Calculated maximum atomic spin moment and maximum gap near the Fermi level for point defects in crystals that contain oxygen

Below you will find 7 point defects in crystals that contain oxygen. Their maximum atomic spin moment and maximum gap near the Fermi level were calculated with rSCAN, and GPAW was the program used. Before these calculations, the crystal structures had been relaxed with PBEsol.

| crystal | crystal structure | defect | max. spin moment of an atom (μB) | max. gap near the Fermi level (eV) |
|---|---|---|---|---|
| ZnCr2O4 | spinel | N-doped, cell of 28 atoms | 2.75 | 1.445 |
| Ba3Ta2NiO9 | P-3m1 | Ta interstitial, cell of 31 atoms | 1.61 | 1.175 |
| SrTiO3 | cubic perovskite | Ti-on-Sr antisite, cell of 40 atoms | 1.51 | 2.035 |
| Sr2HfTiO6 | I4/m | 16.7% N | 0.29 | 1.791 |
| MgZn4O5 | R3m | Zn vacancy (site 2 of 4), cell of 29 atoms | 0.25 | 1.482 |
| SiO2 | P1 | 25% Bi | 0.20 | 3.986 |
| GeO2 | P3_221 | 16.7% Al | 0.20 | 3.565 |

Next, compare maximum gap near the Fermi level and maximum atomic spin moment. In this table, a larger maximum gap near the Fermi level usually goes along with a smaller maximum atomic spin moment. Exceptions do occur, such as the Ti-on-Sr antisite in SrTiO3 compared with the Zn vacancy in MgZn4O5. With 2.035 eV against 1.482 eV, the Ti-on-Sr antisite in SrTiO3 has the larger maximum gap near the Fermi level, but its maximum atomic spin moment (1.51 μB) is larger than that of the Zn vacancy in MgZn4O5 (0.25 μB).